# Density and mean nearest-neighbour distance of crystals that contain palladium

We calculated the density and mean nearest-neighbour distance of 10 crystals that contain palladium. The method was PBEsol. The calculations ran in VASP 6.6.1. The mean atomic mass comes from the formula alone. No calculation was needed for it.

```
crystal,structure,density (g/cm³),mean atomic mass (u),mean nearest-neighbour distance (Å)
NiPdPt,P3m1,14.7,120.1,2.5739
NiPdTe4,P2/m,8.2,112.6,2.5928
In5Ni2AuPd2,Pm,10.0,110.1,2.6527
PdPtSi,Pm,12.9,109.9,2.4376
Ni2PdSb4,C2/m,8.7,101.5,2.6247
TiInAgPd,F-43m,9.4,94.2,2.7867
Pd8Si5Ge3,Cm,8.4,75.6,2.4471
FePd3B4,Cm,8.7,52.3,1.9377
Ag2PdH4,I4/mmm,7.6,46.6,1.8464
PdC6,P6/mmm,4.5,25.5,1.5751
```

The mean atomic mass and the density tend to rise together. There may be exceptions. An exception is NiPdTe4. Its mean atomic mass of 112.6 u is higher than the 94.2 u of TiInAgPd. Its density of 8.2 g/cm³ is lower than the 9.4 g/cm³ of TiInAgPd. The lower density of NiPdTe4 comes from the room its atoms take up. Each atom has 22.846 Å³, against 16.659 Å³ in TiInAgPd. This outweighs the larger mean atomic mass of NiPdTe4. The density ranges from 4.5 g/cm³ for PdC6 to 14.7 g/cm³ for NiPdPt.